I ran PBEsol calculations in VASP 6.6.1 for 12 films that contain tellurium, and the table below gives the surface energy and band gap that came out of them.

\begin{tabular}{lrrrr}
\hline
crystal & crystal structure & film & surface energy (J/m²) & band gap (eV) \\
\hline
Pb4TeSe2S(100) & I4/mmm & 12.3 Å & 0.203 & 0.626 \\
AgInTe2(11-20) & R3m & 9.2 Å & 0.228 & 0.681 \\
KAgTe(100) & P4/nmm & 14.2 Å & 0.292 & 0.844 \\
Pb5Te3Se2(11-20) & R-3m & 8.9 Å & 0.335 & 0.833 \\
Mg2Zn3Te5(010) & R3m & 6.6 Å & 0.335 & 1.944 \\
Ag6TeO6(10-11) & R-3 & 10.0 Å & 0.378 & 0.232 \\
BiSb3Te5Se(010) & Cm & 6.4 Å & 0.398 & 0.000 \\
ReTe2(001) & Pa-3 & 13.1 Å & 0.643 & 0.000 \\
CrTe(11-20) & NiAs type & 8.1 Å & 0.665 & 0.000 \\
CoTe(10-10) & NiAs type & 6.7 Å & 0.678 & 0.000 \\
Fe2TeSe(100) & Pmmn & 5.8 Å & 0.851 & 0.000 \\
PtTe2(11-20) & CdI2 type & 10.1 Å & 0.868 & 0.000 \\
\hline
\end{tabular}

The band gap and the surface energy broadly run against each other here, so that a larger band gap usually comes with a lower surface energy. Mg2Zn3Te5(010) and Pb4TeSe2S(100) go against the trend. With a band gap of 1.944 eV, Mg2Zn3Te5(010) lies above Pb4TeSe2S(100) at 0.626 eV, while its surface energy is higher, at 0.335 J/m² against 0.203 J/m². The highest surface energy belongs to PtTe2(11-20) and the lowest surface energy belongs to Pb4TeSe2S(100), with values of 0.868 J/m² and 0.203 J/m².